I calculated the band gap, Poisson's ratio, elastic constant C12 and volume per atom for 10 crystals with the cubic perovskite structure that contain oxygen with r2SCAN, using VASP, and list the results below.

| crystal | band gap (eV) | Poisson's ratio | C12 (GPa) | volume per atom (Å³) |
|---|---|---|---|---|
| ScInO3 | 0.00 | 0.3558 | 77.6 | 13.012 |
| CaMoO3 | 0.00 | 0.3453 | 115.2 | 12.172 |
| LuCuO3 | 0.00 | 0.3079 | 121.8 | 10.358 |
| SrMoO3 | 0.00 | 0.3055 | 114.6 | 12.582 |
| YCuO3 | 0.00 | 0.2981 | 117.1 | 10.538 |
| TlBiO3 | 0.00 | 0.2731 | 62.5 | 15.455 |
| PbTiO3 | 1.94 | 0.2708 | 128.7 | 12.124 |
| BaPbO3 | 0.00 | 0.2536 | 63.2 | 16.095 |
| SrFeO3 | 0.00 | 0.2278 | 96.8 | 11.270 |
| CsNbO3 | 1.69 | 0.2250 | 98.0 | 14.017 |

The elastic constant C12 ranges from 62.5 GPa for TlBiO3 to 128.7 GPa for PbTiO3. I see a general tendency for the elastic constant C12 to decrease as the volume per atom increases. CaMoO3 goes against this. Its volume per atom is larger than that of SrFeO3 (12.172 Å³ against 11.270 Å³), yet its elastic constant C12 is higher (115.2 GPa against 96.8 GPa).